The table lists 6 crystals that contain zinc with their effective hole mass and volume per atom, calculated with PBE+D3(BJ) in CP2K 2026.2.

| crystal | structure | hole mass (mₑ) | volume per atom (Å³) |
|---|---|---|---|
| ZnSnO3 | R32 | 1.721 | 11.847 |
| ZnPbNCl | P3m1 | 1.140 | 23.064 |
| Zn2SiSnN4 | Pc | 0.916 | 11.977 |
| ZnSe | zinc blende | 0.227 | 22.841 |
| Zn3CdTeSe2S | Cmm2 | 0.220 | 24.802 |
| Zn2TeSe | P-4m2 | 0.186 | 25.615 |

The volume per atom of Zn2TeSe, 25.615 Å³, is the largest volume per atom in the table. At the other end stands ZnSnO3 with 11.847 Å³. A larger effective hole mass tends to go with a smaller volume per atom, though not in every case.

ZnPbNCl and Zn2SiSnN4 run against this. ZnPbNCl has the larger effective hole mass (1.140 mₑ against 0.916 mₑ), but its volume per atom, 23.064 Å³, is larger than the 11.977 Å³ of Zn2SiSnN4. A mean volume per atom of 24.419 Å³ is found for the 3 crystals that contain selenium, against 15.629 Å³ for the rest.